**Films that contain phosphorus: calculated ionisation energy, electron affinity and minimum direct gap**

The table below collects the ionisation energy, electron affinity and minimum direct gap of 8 films that contain phosphorus, all of which were calculated at the rSCAN level with VASP 6.6.1. All crystals were first relaxed at the r2SCAN level, and these structures were then used throughout.

```
crystal,crystal structure,film,ionisation energy (eV),electron affinity (eV),minimum direct gap (eV)
Sr3P4(010),Fdd2,8.6 Å,3.3,2.1,1.242
SrCaPCl(110),P4/mmm,9.1 Å,3.6,2.4,1.147
GaInP2(11-20),R3m,4.0 Å,5.8,3.7,2.356
Al3AsPN(11-20),P3m1,7.3 Å,5.6,3.9,1.675
AlB3P2N2(010),Cm,7.6 Å,5.0,4.0,1.281
Ga5As3P2(100),Imm2,7.9 Å,5.4,4.0,1.375
In3SbP2(010),Imm2,6.4 Å,4.8,4.5,0.834
B2PN(11-20),R3m,10.1 Å,5.0,4.7,1.028
```

Of the crystals in the table, GaInP2(11-20) has the largest minimum direct gap, at 2.356 eV, while In3SbP2(010) has the smallest, at 0.834 eV. In most of these crystals a larger minimum direct gap is matched by a higher ionisation energy, although this holds as a tendency rather than a rule. A counterexample is provided by Sr3P4(010), whose minimum direct gap is larger than that of In3SbP2(010) (1.242 eV against 0.834 eV) while its ionisation energy is lower (3.3 eV against 4.8 eV).